# Calculated Young's modulus, mean nearest-neighbour distance and bulk modulus of crystals of space group P3m1

Using VASP at the LDA level, we have calculated the Young's modulus, mean nearest-neighbour distance and bulk modulus of 9 crystals of space group P3m1. The results are collected in the table below. The mean atomic mass is not a calculated quantity but follows directly from the chemical formula.

| crystal | Young's modulus (GPa) | mean nearest-neighbour distance (Å) | mean atomic mass (u) | bulk modulus (GPa) |
|---|---|---|---|---|
| YScInN3 | 282.60 | 2.2881 | 48.45 | 197.88 |
| Al2GaInN4 | 242.46 | 1.9160 | 36.82 | 187.19 |
| Al2PN | 150.01 | 2.0132 | 24.74 | 121.71 |
| CaZrO3 | 131.52 | 2.1232 | 35.86 | 158.12 |
| Ga3AsP2 | 130.07 | 2.3491 | 57.67 | 84.59 |
| LuInN2 | 111.13 | 2.1530 | 79.45 | 132.86 |
| Al2AsP | 108.15 | 2.3855 | 39.96 | 82.05 |
| Si4Se7S | 69.85 | 2.4059 | 58.10 | 42.20 |
| Zn2CdSe3 | 64.46 | 2.4431 | 80.01 | 65.47 |

- Of the crystals considered, Zn2CdSe3 has the largest mean nearest-neighbour distance, at 2.4431 Å, whereas Al2GaInN4 has the smallest, at 1.9160 Å.
- A larger mean nearest-neighbour distance is, for the most part, accompanied by a lower Young's modulus.
- YScInN3 and Al2PN run counter to this tendency. The mean nearest-neighbour distance of YScInN3 (2.2881 Å) exceeds that of Al2PN (2.0132 Å), whereas the Young's modulus of YScInN3 (282.60 GPa) is higher than that of Al2PN (150.01 GPa).